The table holds calculated density of states near the Fermi level and Fermi velocity of 6 crystals that contain silicon. Method: r2SCAN. Program: the unnamed code. Before these calculations, the structures had been relaxed with PBE. Unlike the other values, the mean atomic mass is fixed by the formula.

| crystal | structure | DOS within 0.2 eV of the Fermi level (states/eV per atom) | mean atomic mass (u) | mean Fermi velocity (×10⁵ m/s) |
|---|---|---|---|---|
| GdScSi2 | Amm2 | 0.507 | 64.6 | 3.92 |
| NiMoSi | half-Heusler | 0.414 | 60.9 | 1.68 |
| CrCo2Si | Heusler | 0.458 | 49.5 | 2.54 |
| Ti2SiGe | C2/m | 0.516 | 49.1 | 3.45 |
| Ti2SiGe | P2/m | 0.505 | 49.1 | 3.62 |
| Ni2Si | antifluorite | 0.685 | 48.5 | 4.36 |

- The Fermi velocity is highest for Ni2Si (4.36 ×10⁵ m/s) and lowest for NiMoSi (1.68 ×10⁵ m/s).
- Crystals with a higher density of states near the Fermi level mostly have a higher Fermi velocity as well.
- Compare Ti2SiGe (C2/m) and GdScSi2. For Ti2SiGe (C2/m), the density of states near the Fermi level is 0.516 states/eV per atom, for GdScSi2 it is 0.507 states/eV per atom. So the density of states near the Fermi level of Ti2SiGe (C2/m) is higher. But the Fermi velocity of Ti2SiGe (C2/m), 3.45 ×10⁵ m/s, is lower than that of GdScSi2, 3.92 ×10⁵ m/s.